**Calculated elastic constant C11, minimum optical phonon frequency and bulk modulus of crystals that contain aluminium**

Below are 18 crystals that contain aluminium with their elastic constant C11, minimum optical phonon frequency and bulk modulus, all calculated with PET-OMat-S using UPET.

| crystal | C11 (GPa) | min. optical phonon at Γ (cm⁻¹) | bulk modulus (GPa) |
|---|---|---|---|
| Al2Cu3Ru3 (R-3m) | 289 | 107 | 183 |
| AlIn2SbP2 (I4mm) | 113 | 38 | 56 |
| TaAl2C2 (P6_3/mmc) | 336 | 32 | 159 |
| TaAlRu2 (Heusler) | 400 | 168 | 233 |
| AlGaAu (half-Heusler) | 93 | 145 | 84 |
| NbAl2Co8W (P3m1) | 329 | -50 | 201 |
| ZrHfAlPd (F-43m) | 112 | 96 | 109 |
| Ta6AlGa (Pm-3) | 228 | 67 | 180 |
| Al8Co3Ni4Rh (P4/mmm) | 214 | 60 | 165 |
| Cr4AlPbC2 (P-6m2) | 215 | 58 | 123 |
| La2CrAlO6 (R-3) | 308 | 73 | 173 |
| SrAl2Ag (P4/mmm) | 54 | 82 | 47 |
| TiNbAl10 (P312) | 160 | 138 | 97 |
| TiAl (P4/mmm) | 181 | 266 | 110 |
| TaAl (P4/mmm) | 333 | 214 | 153 |
| Al2Ga3In3Sb8 (P3m1) | 72 | 20 | 41 |
| AlPd6BBi (P-6) | 160 | 56 | 135 |
| BaTiAl4Au4 (P4mm) | 107 | 28 | 76 |

Where the bulk modulus is higher, the elastic constant C11 tends to be higher as well. Al2Cu3Ru3 and TaAl2C2 go against it. Although the bulk modulus of Al2Cu3Ru3 (183 GPa) is higher than that of TaAl2C2 (159 GPa), its elastic constant C11 (289 GPa) is lower than the 336 GPa of TaAl2C2. The highest elastic constant C11 belongs to TaAlRu2, at 400 GPa, and the lowest elastic constant C11 to SrAl2Ag, at 54 GPa. The mean elastic constant C11 is 324 GPa among the 4 crystals that contain tantalum and 172 GPa among the rest. A negative sign on a phonon frequency in the table marks it as imaginary. Such a frequency tells us the structure is unstable in this form.